### Calculated band gaps for crystals of space group P6_3/mmc that contain oxygen

The values in the following table, the band gaps of 14 crystals of space group P6_3/mmc that contain oxygen, were obtained from LDA calculations in GPAW 26.7.0. The crystal structures had been relaxed beforehand with a different method, PBEsol. The mean atomic mass in the table is not a result of the calculations but follows directly from the formula.

| crystal | mean atomic mass (u) | band gap (eV) |
|---|---|---|
| BaGeO3 | 52 | 3.58 |
| GeO2 | 35 | 2.62 |
| KLiO2 | 20 | 2.48 |
| LuGaO3 | 59 | 2.31 |
| ScAuO2 | 68 | 1.85 |
| BaTiO3 | 47 | 1.59 |
| Cs3AgO | 105 | 1.46 |
| GaInO3 | 47 | 1.46 |
| BaPbO3 | 79 | 1.06 |
| MgAgBO3 | 32 | 0.50 |
| BaFeO3 | 48 | 0.00 |
| BaRuO3 | 57 | 0.00 |
| BaNbO3 | 56 | 0.00 |
| BaCuO3 | 50 | 0.00 |

In this table, the band gap and the mean atomic mass show no clear relation to each other.